In the table, 15 crystals of two elements are listed together with their minimum direct gaps, obtained from PBEsol calculations performed in GPAW with local orbitals. Prior to these calculations, the structures had been relaxed using r2SCAN. The column of mean atomic mass is given for reference and follows from the formula alone.

| crystal | minimum direct gap (eV) | mean atomic mass (u) |
|---|---|---|
| CdS (P6_3mc) | 1.0 | 72.23 |
| GeO2 (Pbca) | 2.0 | 34.88 |
| SiSn (zinc blende) | 0.6 | 73.40 |
| TiO2 (Pbca) | 2.2 | 26.62 |
| AgCl (rock salt) | 2.8 | 71.66 |
| BP (zinc blende) | 3.4 | 20.89 |
| Si5Ge3 (Pmm2) | 0.6 | 44.79 |
| GeTe (R3m) | 0.8 | 100.11 |
| MgS (P6_3mc) | 3.2 | 28.18 |
| SiO2 (C222_1) | 6.4 | 20.03 |
| CdS (wurtzite) | 1.0 | 72.23 |
| SiC (zinc blende) | 4.5 | 20.05 |
| AlAs (zinc blende) | 1.9 | 50.95 |
| Sb2O3 (Pccn) | 2.1 | 58.30 |
| BSb (zinc blende) | 3.0 | 66.28 |

Separating the 3 crystals that contain germanium from the others gives mean minimum direct gaps of 1.1 eV and 2.7 eV, respectively. When the crystals are compared in pairs, the one with the higher mean atomic mass usually has the smaller minimum direct gap. A counterexample is AgCl, whose mean atomic mass (71.66 u) is higher than that of Si5Ge3 (44.79 u) but whose minimum direct gap (2.8 eV) is larger than the value for Si5Ge3 (0.6 eV). A further exception is found for BSb and GeO2: BSb has the higher mean atomic mass (66.28 u against 34.88 u), yet its minimum direct gap is larger than that of GeO2 (3.0 eV against 2.0 eV).